### Volume per atom and density for a set of crystals that contain silver

Listed below are the calculated volume per atom and density of 12 crystals that contain silver. The calculations were done with WC in GPAW. No calculation is needed for the mean atomic mass, which follows from the formula.

| crystal | structure | mean atomic mass (u) | volume per atom (Å³) | density (g/cm³) |
|---|---|---|---|---|
| AgBO2 | I-42d | 37.67 | 9.162 | 6.827 |
| NiAg | P4/mmm | 83.28 | 13.561 | 10.197 |
| TiAlCoAg | P4mm | 60.41 | 14.111 | 7.109 |
| CuAgGe2 | P-3m1 | 79.17 | 17.170 | 7.656 |
| CsAgF3 | I4/mcm | 59.55 | 17.259 | 5.730 |
| LuAgS2 | R-3m | 86.74 | 19.806 | 7.272 |
| Li2AgSb | Cmcm | 60.88 | 20.061 | 5.039 |
| CuAgSn2 | P-3m1 | 102.21 | 20.424 | 8.310 |
| CuAgSb2 | P-3m1 | 103.73 | 21.031 | 8.190 |
| AgSn | NiAs type | 113.29 | 22.522 | 8.353 |
| Al3AgAs2Se2 | P-4m2 | 62.08 | 23.594 | 4.369 |
| AgAu2PSe4 | I-42m | 106.08 | 24.297 | 7.250 |

The density ranges from 4.369 g/cm³ for Al3AgAs2Se2 to 10.197 g/cm³ for NiAg. Looking down the table, one sees that the mean atomic mass mostly follows the density: crystals with a higher density usually have a higher mean atomic mass. The trend does not hold for NiAg and AgAu2PSe4. Although NiAg has the higher density of the two (10.197 g/cm³ against 7.250 g/cm³), its mean atomic mass is lower than that of AgAu2PSe4 (83.28 u against 106.08 u). The atoms of AgAu2PSe4 are heavier on average, yet it is less dense than NiAg. They occupy more space (24.297 Å³ against 13.561 Å³ per atom), and density is mean atomic mass over volume per atom. The density hardly distinguishes TiAlCoAg (7.109 g/cm³) from AgAu2PSe4 (7.250 g/cm³), but the mean atomic mass does: 60.41 u against 106.08 u.